Crystals of space group I-42m that contain oxygen: maximum zone-centre phonon frequency without LO shift and lattice parameter a

The table lists the maximum zone-centre phonon frequency without LO shift and lattice parameter a of 11 crystals of space group I-42m that contain oxygen, calculated with PBE in the unnamed plane-wave code.

| crystal | max. phonon at Γ, no LO shift (cm⁻¹) | a (Å) |
|---|---|---|
| MgZn3O4 | 515 | 4.614 |
| SrNb2PbO6 | 695 | 5.743 |
| Zr2TiSnO8 | 697 | 5.068 |
| SrCaSn2O6 | 716 | 5.674 |
| YAl2BiO6 | 732 | 5.299 |
| TiTa2SnO8 | 764 | 5.003 |
| SrZr2PbO6 | 766 | 5.828 |
| LuYAl2O6 | 772 | 5.237 |
| SrCaHf2O6 | 801 | 5.722 |
| Na3VO4 | 803 | 5.055 |
| Na3PO4 | 956 | 4.966 |

Of all entries, SrZr2PbO6 reaches the largest lattice parameter a with 5.828 Å, while MgZn3O4 stays at 4.614 Å, the smallest value listed. The maximum zone-centre phonon frequency without LO shift varies without a clear pattern when the crystals are ordered by lattice parameter a.

A calculated structure is not proof that a crystal can be made. Several of the crystals here are known only from calculations.